### Computed band gaps of selected crystals of space group C2/m

This table holds calculated band gaps for 15 crystals of space group C2/m. The calculations were done in VASP 6.6.1 at the PBE+rVV10L level. The crystal structures had been relaxed with PBE+D3(BJ) before these calculations. The mean atomic mass column needs no calculation, since it follows from the formula alone.

\begin{tabular}{lrr}
\hline
crystal & mean atomic mass (u) & band gap (eV) \\
\hline
As2Te3 & 107 & 0.159 \\
PtSnSe4 & 105 & 0.000 \\
VPt2Se6 & 102 & 0.000 \\
GaTe & 99 & 0.728 \\
AuBiCl4 & 91 & 1.046 \\
BiSbS3 & 85 & 0.480 \\
ZrPtSe2S2 & 85 & 0.000 \\
As2Se3 & 77 & 0.504 \\
YCI & 76 & 0.000 \\
Sb2S3 & 68 & 0.754 \\
ZrSeS & 67 & 0.356 \\
TiSnSe2S2 & 65 & 0.000 \\
VWS4 & 61 & 0.000 \\
GeP & 52 & 0.299 \\
As2S3 & 49 & 0.834 \\
\hline
\end{tabular}

The series As2S3 0.834 eV, As2Se3 0.504 eV, As2Te3 0.159 eV replaces one element by the next heavier member of its group each time. The band gap drops with every replacement. Sorting the crystals by mean atomic mass does not bring the band gap into any recognisable order. The 3 crystals that contain platinum have a mean band gap of 0.000 eV. For the others, the mean is 0.430 eV. Two crystals of nearly equal mean atomic mass, As2Se3 at 77 u and YCI at 76 u, have a clearly different band gap, namely 0.504 eV and 0.000 eV.